**Calculated c-axis Drude plasma energy and mean nearest-neighbour distance of crystals of three elements**

Here are 11 crystals of three elements, each with its c-axis Drude plasma energy and mean nearest-neighbour distance as calculated with PBEsol in Quantum ESPRESSO 7.5.

```
crystal,structure,c-axis Drude plasma energy (eV),mean nearest-neighbour distance (Å)
NbRhIr2,P4/mmm,5.4,2.73
Ti2AlMo,P4/mmm,3.5,2.71
TiAlW2,P4/mmm,7.1,2.66
InCuPd2,P3m1,5.1,2.65
TiNbRu2,P4/mmm,4.1,2.65
BaZn2Ni,R3m,3.4,2.62
LaRu2Ge2,I4/mmm,5.5,2.60
GaNiCu,P3m1,6.5,2.46
LaNi2P2,I4/mmm,4.5,2.44
ZrNbC,R3m,4.9,2.21
ZrVN,P4/nmm,4.9,2.09
```

By c-axis Drude plasma energy, TiAlW2 comes out on top with 7.1 eV and BaZn2Ni at the bottom with 3.4 eV. Knowing the mean nearest-neighbour distance of a crystal in this table says little about its c-axis Drude plasma energy. The mean nearest-neighbour distance of TiAlW2 (2.66 Å) is close to that of TiNbRu2 (2.65 Å). Their c-axis Drude plasma energy, however, differs clearly, at 7.1 eV against 4.1 eV.